Below are maximum shift of a host atom, gap between filled and empty levels, outward shift of the neighbours and defect formation energy for 13 point defects in crystals that contain oxygen. The values were computed with r2SCAN, using the unnamed plane-wave code.

| crystal | crystal structure | defect | max. shift of a host atom (Å) | gap between filled and empty levels (eV) | mean outward shift of neighbours (Å) | defect formation energy (eV) |
|---|---|---|---|---|---|---|
| ScInO3 | P6_3/mmc | In vacancy, cell of 29 atoms | 1.287 | 0.00 | 1.3 | 9.226 |
| CsAgO | I4/mmm | Cs-on-Ag antisite, cell of 36 atoms | 0.538 | 1.67 | 0.5 | -0.267 |
| Na2MoO4 | spinel | O vacancy, cell of 27 atoms | 0.327 | 1.82 | 0.3 | 5.297 |
| Na7Al3O8 | P-1 | Al vacancy (site 1 of 3), cell of 35 atoms | 0.678 | 0.32 | 0.3 | 12.332 |
| AlGaO3 | R32 | Al vacancy, cell of 39 atoms | 0.252 | 0.18 | 0.2 | 12.909 |
| TaAlO4 | Pbcn | Al vacancy, cell of 47 atoms | 0.219 | 0.00 | 0.2 | 13.204 |
| Ba2CaWO6 | I4/m | Ca vacancy, cell of 39 atoms | 0.185 | 0.00 | 0.0 | 10.082 |
| PdN2O6 | – | O vacancy (site 1 of 3), sheet, cell of 35 atoms | 0.135 | 1.99 | 0.0 | 0.751 |
| Mg3Zn5O8 | Cm | Mg-on-Zn antisite (site 2 of 4), cell of 32 atoms | 0.022 | 2.27 | 0.0 | -2.460 |
| KPd2O3 | R-3m | O vacancy, cell of 23 atoms | 0.150 | 0.22 | -0.1 | 2.384 |
| GeSn3O8 | Cmmm | Ge-on-Sn antisite (site 1 of 2), cell of 48 atoms | 0.123 | 1.56 | -0.1 | 0.619 |
| YNbO4 | C2/c | O vacancy (3-fold site), cell of 23 atoms | 0.222 | 1.09 | -0.1 | 6.436 |
| YScSi2O7 | C2/m | O vacancy (site 5 of 5), cell of 43 atoms | 0.224 | 3.34 | -0.2 | 6.230 |

Defect formation energy ranges from -2.460 eV for the Mg-on-Zn antisite in Mg3Zn5O8 to 13.204 eV for the Al vacancy in TaAlO4. The table shows a tendency toward a smaller gap between filled and empty levels in crystals with a higher defect formation energy.

The O vacancy in YScSi2O7 and the Cs-on-Ag antisite in CsAgO depart from this. The defect formation energy of the O vacancy in YScSi2O7 is higher (6.230 eV against -0.267 eV), but its gap between filled and empty levels is larger (3.34 eV against 1.67 eV). The 3 crystals that contain aluminium have a mean defect formation energy of 12.815 eV, the others one of 3.830 eV.

All defects are neutral, and their energies are for atom exchange with the pure elements.